**Change in volume per atom, substitution energy and distance to the site's neighbours for point defects in crystals that contain vanadium**

The calculations covered 11 point defects in crystals that contain vanadium. They were done in UPET 0.3.1 with PET-OMat-S. The table records the change in volume per atom, substitution energy and distance to the site's neighbours for each.

| crystal | crystal structure | defect | change in volume (%) | substitution energy (eV) | mean distance to neighbours (Å) |
|---|---|---|---|---|---|
| ZrV2 | I4_1/amd | Na-doped, +2.4% biaxial strain in the (001) plane, cell of 24 atoms | 2.579 | 3.1 | 3.2124 |
| HfV2 | cubic Laves | Mn-doped, cell of 24 atoms | -1.915 | 0.5 | 2.9996 |
| VCu3Se4 | P-43m | Pb-doped, cell of 32 atoms | 7.387 | 1.2 | 2.8404 |
| VRh | P4/mmm | Ni-doped, cell of 32 atoms | -0.772 | 0.4 | 2.6500 |
| V3Ir | Pm-3n | Fe-doped, cell of 32 atoms | -1.027 | 1.4 | 2.6268 |
| V3Al | Pm-3n | Si-doped, cell of 32 atoms | -0.810 | -1.3 | 2.6224 |
| V3Pt | Pm-3n | Co-doped, cell of 32 atoms | -1.178 | 1.0 | 2.6215 |
| VTl3Se4 | I-43m | Cl-doped, cell of 32 atoms | 1.225 | -1.0 | 2.2312 |
| TaNbVN3 | R3 | Hf-doped, cell of 24 atoms | 0.667 | -0.6 | 2.2181 |
| TaVC2 | I4_1/amd | W-doped, cell of 32 atoms | -0.460 | 1.3 | 2.1702 |
| NbVN2 | Pmm2 | Cr-doped, cell of 32 atoms | -0.417 | 1.5 | 2.1194 |

Pb-doped VCu3Se4 had the largest change in volume per atom in the table, 7.387 %. Mn-doped HfV2 had the smallest, -1.915 %. Knowing the substitution energy did not help to predict the change in volume per atom here. The two were not clearly related. We treated neutral defects only. The energies refer to exchange of atoms with the pure elements.